For 11 crystals of space group C2/m, we calculate the formation energy, mean nearest-neighbour distance and density with r2SCAN, running the calculations in VASP, and collect the results in the table below.

\begin{tabular}{lrrr}
\hline
crystal & formation energy (eV/atom) & mean nearest-neighbour distance (Å) & density (g/cm³) \\
\hline
Sc3Al2N5 & -1.8003 & 2.0784 & 4.18 \\
Cu2As2O7 & -1.1193 & 1.7288 & 4.76 \\
Ti5MoC6 & -0.9045 & 2.1580 & 5.56 \\
Ta6WB7 & -0.6416 & 2.2699 & 13.41 \\
TiSn3Se4S4 & -0.6377 & 2.5588 & 4.79 \\
Nb2Se5 & -0.5544 & 2.4144 & 4.01 \\
Sn3Te2Se & -0.3014 & 3.0733 & 6.25 \\
BaGe2Pb & -0.2981 & 2.9931 & 7.13 \\
TaW2Mo & -0.0870 & 2.7545 & 16.39 \\
AgSbS3 & -0.0842 & 2.4016 & 4.19 \\
NiCu6 & 0.0116 & 2.4989 & 9.24 \\
\hline
\end{tabular}

The mean nearest-neighbour distance ranges from 1.7288 Å for Cu2As2O7 up to 3.0733 Å for Sn3Te2Se. Where the formation energy is higher, the mean nearest-neighbour distance tends to be larger too. The trend does not hold for NiCu6 and Sn3Te2Se. The formation energy of NiCu6 (0.0116 eV/atom) exceeds that of Sn3Te2Se (-0.3014 eV/atom), while the mean nearest-neighbour distance of NiCu6 (2.4989 Å) is smaller than the 3.0733 Å of Sn3Te2Se. Another exception involves AgSbS3 and TiSn3Se4S4. The formation energy of AgSbS3 is higher, at -0.0842 eV/atom compared with -0.6377 eV/atom, but its mean nearest-neighbour distance is smaller: 2.4016 Å versus 2.5588 Å.